**Calculated densities of states near the Fermi level for crystals that contain boron**

Below are the densities of states near the Fermi level of 10 crystals that contain boron. None of these numbers are measured. They come from PBEsol calculations done in Elk. Before these calculations, the structures had been relaxed with a different method, r2SCAN. The average atomic mass is just a consequence of the composition, so it is not an output of the calculations.

| crystal | structure | DOS within 0.2 eV of the Fermi level (states/eV per atom) | mean atomic mass (u) |
|---|---|---|---|
| MoB3 | R-3m | 0.12 | 32 |
| ReB3 | R-3m | 0.33 | 55 |
| Ta2WB6 | R-3m | 0.36 | 68 |
| YB6 | Pm-3m | 0.12 | 22 |
| B2PN | P-3m1 | 0.28 | 17 |
| BP | rock salt | 0.38 | 21 |
| ZrNbB4 | P6/mmm | 0.24 | 38 |
| CrB3 | R-3m | 0.16 | 21 |
| InBSbN | P3m1 | 0.14 | 65 |
| ScB2 | P6/mmm | 0.32 | 22 |

The mean atomic mass does not say much about the density of states near the Fermi level here. The two do not follow any clear pattern.